## Table of longitudinal speed of sound and elastic constant C13 for crystals that contain aluminium

The table lists the calculated longitudinal speed of sound and elastic constant C13 of 17 crystals that contain aluminium, obtained with PBE in GPAW 26.7.0.

\begin{tabular}{lrrr}
\hline
crystal & structure & longitudinal speed of sound (km/s) & C13 (GPa) \\
\hline
LiAlS2 & I-42d & 6.175 & 40.60 \\
AlGaIn2As4 & P-42m & 4.442 & 40.89 \\
LiAl3 & I4/mmm & 7.032 & 41.14 \\
AlGaIn2As4 & P-4m2 & 4.439 & 41.17 \\
AlIn2As3 & I-4m2 & 4.401 & 41.39 \\
AlInAs2 & P-4m2 & 4.675 & 43.61 \\
AlInS3 & R3c & 5.723 & 45.98 \\
AlInS3 & R-3 & 5.652 & 46.93 \\
HfAl3 & I4/mmm & 5.930 & 50.58 \\
Al2AsP & P-4m2 & 6.654 & 54.87 \\
Al2GaAsP2 & I-4m2 & 6.425 & 55.10 \\
AlInO3 & R3c & 7.065 & 84.70 \\
AlNi & R-3m & 6.356 & 86.38 \\
NbAlC2 & P6\_3mc & 7.396 & 100.91 \\
ZrAlC2 & P4/mmm & 8.039 & 114.22 \\
AlIn2N3 & I-4m2 & 6.322 & 119.47 \\
AlCo & CsCl type & 7.304 & 132.45 \\
\hline
\end{tabular}

The longitudinal speed of sound ranges from 4.401 km/s for AlIn2As3 to 8.039 km/s for ZrAlC2. Crystals with a higher longitudinal speed of sound tend to have a higher elastic constant C13. Compared with HfAl3, LiAl3 has the higher longitudinal speed of sound (7.032 km/s against 5.930 km/s), yet its elastic constant C13 is lower, at 41.14 GPa against 50.58 GPa. A pair with similar longitudinal speed of sound but clearly different elastic constant C13 is LiAl3 (7.032 km/s, 41.14 GPa) and AlInO3 (7.065 km/s, 84.70 GPa). The 8 crystals that contain indium have a mean longitudinal speed of sound of 5.340 km/s, the others one of 6.812 km/s.